For 8 crystals of space group I4_1/amd, band gaps were calculated with AM05 in VASP and are tabulated below. Structures were relaxed beforehand with r2SCAN. Unlike the other columns, the mean atomic mass is fixed by the formula alone.

| crystal | band gap (eV) | mean atomic mass (u) |
|---|---|---|
| SrAg2O2 | 1.4 | 67.1 |
| Ag2PbO2 | 0.9 | 91.0 |
| TiNbN2 | 0.0 | 42.2 |
| ReB | 0.0 | 98.5 |
| InPO4 | 3.2 | 35.0 |
| ZrO2 | 3.9 | 41.1 |
| ScPO4 | 4.6 | 23.3 |
| NbO2 | 0.0 | 41.6 |

Mean atomic mass and band gap tend to move in opposite directions across the table. The trend does not hold for SrAg2O2 and NbO2: with a higher mean atomic mass (67.1 u against 41.6 u), SrAg2O2 has a larger band gap (1.4 eV against 0.0 eV). ZrO2 and NbO2 have nearly the same mean atomic mass (41.1 u and 41.6 u) but clearly different band gaps (3.9 eV and 0.0 eV).